### Calculated surface energy and mean nearest-neighbour distance of films with (100) faces that contain nitrogen

Using UPET with PET-MAD-S 1.6+D3(BJ), we computed the surface energy and mean nearest-neighbour distance of 11 films with (100) faces that contain nitrogen, and the table reports the results.

```
crystal         crystal structure    film  surface energy (J/m²)  mean nearest-neighbour distance (Å)
Y2Sc2InN5(100)               C2/m   9.5 Å                    3.5                                2.124
YSc2Al2N5(100)               C2/m   9.2 Å                    3.5                                1.976
Sc2InN3(100)               P2_1/m   5.5 Å                    3.0                                2.077
ScInN2(100)                  C2/m   9.7 Å                    2.6                                2.182
YScN2(100)                 P4/nmm   8.4 Å                    2.8                                2.192
Al4N3F3(100)                   C2  12.2 Å                    2.2                                1.836
AlIn2BN4(100)                 I-4   4.6 Å                    1.9                                1.747
YSc2InN4(100)               I-4m2   4.6 Å                    1.3                                2.187
Sc5GaN6(100)                 C2/m   6.8 Å                    1.7                                2.169
ZnGeN2(100)                Pna2_1   5.4 Å                    1.9                                1.793
YSc4N5(100)                  I4/m   3.6 Å                    2.0                                2.096
```

Among these crystals, YScN2(100) has the largest mean nearest-neighbour distance, 2.192 Å, and AlIn2BN4(100) the smallest, 1.747 Å. Sorting the crystals by mean nearest-neighbour distance does not bring any clear order into their surface energies. Although the mean nearest-neighbour distance of YScN2(100) (2.192 Å) is close to that of YSc2InN4(100) (2.187 Å), their surface energies differ clearly, at 2.8 J/m² and 1.3 J/m².